Using the unnamed code with PBEsol, we calculated the minimum direct gap, ionisation energy and surface energy for 10 films that contain selenium. The table shows what came out.

```json
[
  {"crystal": "Mg2Zn3TeSe4(11-20)", "crystal structure": "R3m", "film": "6.2 Å", "minimum direct gap (eV)": 2.14, "ionisation energy (eV)": 5.74, "surface energy (J/m²)": 0.385},
  {"crystal": "Zn5Se2S3(100)", "crystal structure": "C2", "film": "13.0 Å", "minimum direct gap (eV)": 1.38, "ionisation energy (eV)": 5.73, "surface energy (J/m²)": 0.896},
  {"crystal": "GaInAg2Se4(100)", "crystal structure": "I-4", "film": "9.0 Å", "minimum direct gap (eV)": 0.79, "ionisation energy (eV)": 5.66, "surface energy (J/m²)": 0.610},
  {"crystal": "ZnBe2CdTe3Se(010)", "crystal structure": "Cm", "film": "8.2 Å", "minimum direct gap (eV)": 2.18, "ionisation energy (eV)": 5.53, "surface energy (J/m²)": 0.366},
  {"crystal": "SrAgBiSe3(010)", "crystal structure": "P2_1/m", "film": "10.4 Å", "minimum direct gap (eV)": 1.43, "ionisation energy (eV)": 5.45, "surface energy (J/m²)": 0.524},
  {"crystal": "Lu2Se3(010)", "crystal structure": "Immm", "film": "8.3 Å", "minimum direct gap (eV)": 1.42, "ionisation energy (eV)": 5.39, "surface energy (J/m²)": 0.470},
  {"crystal": "Cd5Te3Se2(100)", "crystal structure": "I-4m2", "film": "6.7 Å", "minimum direct gap (eV)": 1.24, "ionisation energy (eV)": 5.29, "surface energy (J/m²)": 0.311},
  {"crystal": "Pb5Te2Se2S(11-20)", "crystal structure": "R3m", "film": "6.6 Å", "minimum direct gap (eV)": 0.65, "ionisation energy (eV)": 4.58, "surface energy (J/m²)": 0.485},
  {"crystal": "Pb2SeS(110)", "crystal structure": "P2/m", "film": "3.7 Å", "minimum direct gap (eV)": 0.44, "ionisation energy (eV)": 4.21, "surface energy (J/m²)": 0.525},
  {"crystal": "NaAuSe(11-20)", "crystal structure": "P6_3/mmc", "film": "4.4 Å", "minimum direct gap (eV)": 0.48, "ionisation energy (eV)": 3.62, "surface energy (J/m²)": 0.331}
]
```

Of the crystals in the table, Mg2Zn3TeSe4(11-20) has the highest ionisation energy, at 5.74 eV, and NaAuSe(11-20) has the lowest ionisation energy, at 3.62 eV. The minimum direct gap and the ionisation energy mostly rise together here. Lu2Se3(010) and GaInAg2Se4(100) go against this. Although Lu2Se3(010) has the larger minimum direct gap of the two, 1.42 eV against 0.79 eV, its ionisation energy is lower, 5.39 eV against 5.66 eV. If we split the table, the 3 crystals that contain zinc come to a mean ionisation energy of 5.67 eV, compared with 4.89 eV for the others.